Table of Fermi velocity and density of states near the Fermi level for crystals with the Heusler structure

We calculate the Fermi velocity and density of states near the Fermi level of 14 crystals with the Heusler structure. We use PBEsol and run the calculations in FLEUR. The table below shows the results. All structures are first relaxed with r2SCAN. Only then do we compute the values.

| crystal | mean Fermi velocity (×10⁵ m/s) | DOS within 0.2 eV of the Fermi level (states/eV per atom) |
|---|---|---|
| TiInNi2 | 2.86 | 0.879 |
| TiAlNi2 | 3.06 | 0.862 |
| TiGaNi2 | 2.85 | 0.839 |
| TiPd2Sn | 3.37 | 0.629 |
| LiPt2Sn | 7.78 | 0.446 |
| MgIr2Si | 3.18 | 0.401 |
| LiIn2Rh | 8.94 | 0.374 |
| LiAl2Rh | 8.17 | 0.371 |
| MnCo2Ge | 4.95 | 0.327 |
| Li2AgSb | 6.31 | 0.301 |
| GaCuAu2 | 11.74 | 0.289 |
| GaFeCo2 | 5.92 | 0.289 |
| Cu2AuSn | 10.81 | 0.263 |
| LiAg2Sn | 11.88 | 0.235 |

LiAg2Sn shows the lowest density of states near the Fermi level, 0.235 states/eV per atom. TiInNi2 shows the highest, 0.879 states/eV per atom. As a rule, a higher Fermi velocity comes with a lower density of states near the Fermi level. The rule is a tendency, not a law. An exception is LiIn2Rh against GaFeCo2. Its Fermi velocity is higher (8.94 ×10⁵ m/s against 5.92 ×10⁵ m/s), yet its density of states near the Fermi level is higher (0.374 states/eV per atom against 0.289 states/eV per atom). The mean density of states near the Fermi level is 0.860 states/eV per atom for the 3 crystals that contain nickel and 0.357 states/eV per atom for all others. Follow one element down its group: TiAlNi2 0.862 states/eV per atom, TiGaNi2 0.839 states/eV per atom, TiInNi2 0.879 states/eV per atom. The density of states near the Fermi level does not change in one direction.